Below are calculated values of the Poisson's ratio and maximum zone-centre phonon frequency without LO shift for 14 crystals that contain sulfur. The method is r2SCAN, and the program is VASP 6.6.1.

```json
[
  {"crystal": "Pb2TeS (P4/mmm)", "Poisson's ratio": 0.26, "max. phonon at Γ, no LO shift (cm⁻¹)": 86.3},
  {"crystal": "Pb2SeS (R-3m)", "Poisson's ratio": 0.26, "max. phonon at Γ, no LO shift (cm⁻¹)": 190.8},
  {"crystal": "Hg2SeS (P-4m2)", "Poisson's ratio": 0.39, "max. phonon at Γ, no LO shift (cm⁻¹)": 223.7},
  {"crystal": "Pb3SeS2 (P-3m1)", "Poisson's ratio": 0.27, "max. phonon at Γ, no LO shift (cm⁻¹)": 231.4},
  {"crystal": "Ge3SeS2 (P-3m1)", "Poisson's ratio": 0.21, "max. phonon at Γ, no LO shift (cm⁻¹)": 252.2},
  {"crystal": "Cd4Se3S (P-43m)", "Poisson's ratio": 0.37, "max. phonon at Γ, no LO shift (cm⁻¹)": 254.7},
  {"crystal": "Ca5Se4S (Immm)", "Poisson's ratio": 0.22, "max. phonon at Γ, no LO shift (cm⁻¹)": 269.1},
  {"crystal": "HgS (P6_3mc)", "Poisson's ratio": 0.38, "max. phonon at Γ, no LO shift (cm⁻¹)": 283.1},
  {"crystal": "IrSbS (P2_13)", "Poisson's ratio": 0.24, "max. phonon at Γ, no LO shift (cm⁻¹)": 359.3},
  {"crystal": "Mg4CdSe3S2 (I-4m2)", "Poisson's ratio": 0.35, "max. phonon at Γ, no LO shift (cm⁻¹)": 380.0},
  {"crystal": "PtSnS4 (P2/m)", "Poisson's ratio": 0.34, "max. phonon at Γ, no LO shift (cm⁻¹)": 381.4},
  {"crystal": "NbAg3S4 (P-43m)", "Poisson's ratio": 0.30, "max. phonon at Γ, no LO shift (cm⁻¹)": 390.3},
  {"crystal": "NbCu3S4 (P-43m)", "Poisson's ratio": 0.24, "max. phonon at Γ, no LO shift (cm⁻¹)": 432.9},
  {"crystal": "CdSO4 (Cmcm)", "Poisson's ratio": 0.30, "max. phonon at Γ, no LO shift (cm⁻¹)": 1199.0}
]
```

For these crystals, the maximum zone-centre phonon frequency without LO shift and the Poisson's ratio appear unrelated.